SevenNet 0.13.0 calculations at the SevenNet-l3i5 level were carried out for 14 crystals of space group P3m1, and the resulting elastic constant C11, elastic constant C12, shear modulus and elastic constant C13 are tabulated below.

| crystal | C11 (GPa) | C12 (GPa) | shear modulus (GPa) | C13 (GPa) |
|---|---|---|---|---|
| Pb3TeSeS | 70.44 | 27 | 21.5 | 34.83 |
| MgCd5Se3S3 | 70.64 | 41 | 15.4 | 34.41 |
| MgZnCdSe3 | 73.40 | 35 | 16.9 | 31.84 |
| In3AsP2 | 96.52 | 36 | 29.2 | 31.66 |
| Al2InAsP2 | 111.42 | 40 | 32.7 | 31.65 |
| Al2Ga4P3N3 | 132.48 | 68 | 40.4 | 69.68 |
| CoNiRuSi6 | 186.91 | 140 | 21.9 | 158.59 |
| LaGd2YO6 | 213.51 | 131 | 34.0 | 87.07 |
| TiAl2Mo3C2 | 238.17 | 109 | 64.1 | 123.52 |
| NbWSi3C5 | 270.52 | 115 | 56.5 | 123.08 |
| Ti2Nb3WN6 | 309.71 | 183 | 33.0 | 221.85 |
| Zr3VMo2N6 | 387.26 | 223 | 90.2 | 225.88 |
| CoCuPt | 393.97 | 217 | 68.9 | 188.78 |
| HfTiCN | 437.53 | 156 | 124.4 | 136.03 |

The elastic constant C11 is mostly higher where the shear modulus is higher. An exception is formed by Al2InAsP2 and CoNiRuSi6: the shear modulus of Al2InAsP2 (32.7 GPa) is higher than that of CoNiRuSi6 (21.9 GPa), yet its elastic constant C11 (111.42 GPa) is lower than that of CoNiRuSi6 (186.91 GPa). For Al2Ga4P3N3 relative to Ti2Nb3WN6, too, the tendency is not observed. With 40.4 GPa against 33.0 GPa, the shear modulus of Al2Ga4P3N3 is higher, whereas its elastic constant C11 of 132.48 GPa is lower than the value of 309.71 GPa found for Ti2Nb3WN6.